For 6 crystals of space group P-3m1 that contain nitrogen, the lattice parameter a, refractive index and static permittivity were calculated with PBEsol, using the unnamed plane-wave code. The values are collected below.

| crystal | a (Å) | long-wavelength refractive index | static relative permittivity |
|---|---|---|---|
| Sc2GaN3 | 3.124 | 3.115 | 45.9 |
| Sc2InN3 | 3.218 | 3.086 | 45.0 |
| Sc2AlN3 | 3.075 | 3.062 | 37.3 |
| Y2InN3 | 3.417 | 3.026 | 43.2 |
| MgBe2N2 | 2.938 | 2.169 | 11.9 |
| Y2CN2O2 | 3.687 | 2.030 | 11.4 |

As a tendency, the crystals with the higher refractive indices are also those with the higher static permittivities, with some exceptions. One case against the tendency: Sc2AlN3 has a refractive index of 3.062 and Y2InN3 one of 3.026, but the static permittivity of Sc2AlN3 (37.3) is lower than that of Y2InN3 (43.2). The 3 crystals that contain scandium have a mean refractive index of 3.088, the others one of 2.408.